You'll find 10 crystals that contain oxygen listed below together with their minimum direct gap, density and formation energy, each calculated with revPBE+D3 using SIESTA.

| crystal | minimum direct gap (eV) | density (g/cm³) | formation energy (eV/atom) |
|---|---|---|---|
| Sr2CaO3 (P-3m1) | 3.61 | 4.506 | -2.95 |
| Na2O (antifluorite) | 1.95 | 2.315 | -1.35 |
| Na2O (Pnma) | 2.05 | 2.603 | -1.31 |
| In4GeO8 (C2/m) | 0.99 | 6.158 | -1.51 |
| Al4GeO8 (C2/m) | 3.73 | 3.910 | -2.70 |
| Mg6ZnCdO8 (Cmmm) | 2.01 | 4.583 | -2.33 |
| AlInO3 (Cm) | 1.94 | 5.561 | -2.10 |
| GeO2 (rutile) | 0.79 | 5.839 | -1.47 |
| Ga4GeO8 (C2/m) | 2.01 | 5.397 | -1.81 |
| GeO2 (Pbcn) | 1.17 | 5.976 | -1.45 |

- Broadly, the higher the density, the smaller the minimum direct gap, though the rule is not strict.
- There are exceptions, such as Sr2CaO3 compared with Na2O (antifluorite). The density is higher for Sr2CaO3, at 4.506 g/cm³ rather than 2.315 g/cm³, and yet the minimum direct gap is larger, at 3.61 eV rather than 1.95 eV.
- Replacing one element by the next one down its group raises the density at each step: Al4GeO8 3.910 g/cm³, Ga4GeO8 5.397 g/cm³, In4GeO8 6.158 g/cm³.